We used VASP with r2SCAN to calculate the density, formation energy and mean nearest-neighbour distance of 12 crystals that contain copper. The table shows what came out. The mean atomic mass in the table is not a calculated result, since it follows directly from the formula.

```
crystal               density (g/cm³)  formation energy (eV/atom)  mean nearest-neighbour distance (Å)  mean atomic mass (u)
Cu7Rh (P-6m2)                   8.719                        0.23                                2.362                  68.5
CuAgPdSb (F-43m)                9.871                       −0.03                                2.795                  99.9
CuAu3Sn2Sb2 (P2/m)             10.543                       −0.05                                2.754                 141.9
Ti3Cu4 (I4/mmm)                 6.860                       −0.14                                2.576                  56.8
CuSe (Cmcm)                     6.015                       −0.19                                2.358                  71.3
MgCu2GeTe4 (I-4)                5.359                       −0.33                                2.605                  91.8
CuSiAsS (R3m)                   4.338                       −0.37                                2.217                  49.7
Ga6Cu2AsP3Te4 (Fmm2)            5.315                       −0.39                                2.453                  76.5
Al7CuRu8 (I4/mmm)               8.348                       −0.58                                2.567                  66.3
ZrCdCu2Se4 (I-42m)              5.465                       −0.75                                2.479                  80.8
Na2CuPbBr6 (Fm-3m)              4.134                       −1.09                                2.847                  79.6
GaInCuO4 (R3m)                  6.380                       −1.58                                1.965                  44.6
```

In general, the mean nearest-neighbour distance and the mean atomic mass go up together, although not in every case. One case that goes against this is Ti3Cu4 compared with CuSe. With a mean nearest-neighbour distance of 2.576 Å against 2.358 Å, Ti3Cu4 has the larger mean nearest-neighbour distance, but its mean atomic mass of 56.8 u is lower than the 71.3 u of CuSe.